For 15 crystals of three elements, volume per atom and formation energy were computed at the SevenNet-0 level using SevenNet 0.13.0 and are summarized in the table. The mean atomic masses listed are formula-based values, not calculation results.

```
crystal                volume per atom (Å³)  formation energy (eV/atom)  mean atomic mass (u)
ZrTiO4 (I-4m2)                        13.36                     -3.1906                 33.85
Zr3GeO8 (R-3m)                        10.93                     -2.7283                 39.52
Si3SnO8 (P2/m)                         9.12                     -2.2973                 27.58
SiGeO4 (P-6m2)                        19.14                     -2.1875                 27.45
NbInO4 (Cmmm)                         12.90                     -2.1582                 45.29
MgZn3O4 (Amm2)                        12.93                     -1.7460                 35.56
TiTaN2 (P-6)                          11.03                     -1.2159                 64.21
Pb2Br2O (Cmmm)                        28.18                     -0.9424                118.04
ZrCoAs (half-Heusler)                 16.86                     -0.7813                 75.03
GaBN2 (P3m1)                           8.70                     -0.4940                 27.14
Co3Sn2S2 (R-3m)                       15.80                     -0.3739                 68.33
In2TeS (R-3m)                         27.27                     -0.3443                 97.32
MgAu4Sn (F-43m)                       20.56                     -0.1936                155.15
Fe2Co3Ni (Cm)                         10.90                     -0.0145                 57.86
ZrW3C2 (P6_3/mmc)                     13.93                      0.0230                111.13
```

A larger volume per atom is mostly accompanied by a higher mean atomic mass. For SiGeO4 and TiTaN2 the trend does not hold: SiGeO4 has the larger volume per atom (19.14 Å³, 11.03 Å³ for TiTaN2), and its mean atomic mass of 27.45 u is lower than the 64.21 u of TiTaN2.

A second exception is ZrTiO4 against Fe2Co3Ni: the volume per atom of ZrTiO4 is larger (13.36 Å³ against 10.90 Å³), yet its mean atomic mass is lower (33.85 u against 57.86 u). The largest volume per atom is found for Pb2Br2O, the smallest volume per atom for GaBN2.